Listed below are the minimum direct gaps of 12 crystals that contain cadmium. The numbers come from calculations with RPBE as the method and VASP as the code. All calculations start from structures that were relaxed earlier with PBE. The column of mean atomic mass comes from the formula, not from the calculations.

```
crystal          structure  mean atomic mass (u)  minimum direct gap (eV)
Cd4Te3Se               R3m                   114                    0.437
ZnCd2Se2S               Cm                    80                    0.956
Cd4SiGeO8              I-4                    48                    1.533
Cd4SiGeSn2O12          R-3                    49                    0.955
Cd2SeS                  Cm                    84                    0.911
CdTe           zinc blende                   120                    0.762
Cd2TeSe               P3m1                   108                    0.313
Cd2SiO4             I4/mmm                    45                    1.792
ZnCdO2                  Cm                    52                    0.192
HfCdO3                  Cm                    68                    2.304
CdTe                P3_121                   120                    0.188
AlInCdO4               R3m                    45                    1.177
```

Of all crystals in the table, HfCdO3 has the largest minimum direct gap, at 2.304 eV, and CdTe (P3_121) the smallest, at 0.188 eV. As a rule, where the mean atomic mass is higher, the minimum direct gap is smaller.

Compare Cd2SeS with ZnCdO2: although Cd2SeS has the higher mean atomic mass, 84 u as opposed to 52 u, its minimum direct gap (0.911 eV) is larger than that of ZnCdO2 (0.192 eV). A mean minimum direct gap of 0.425 eV is found for the 4 crystals that contain tellurium, compared with 1.228 eV for all others.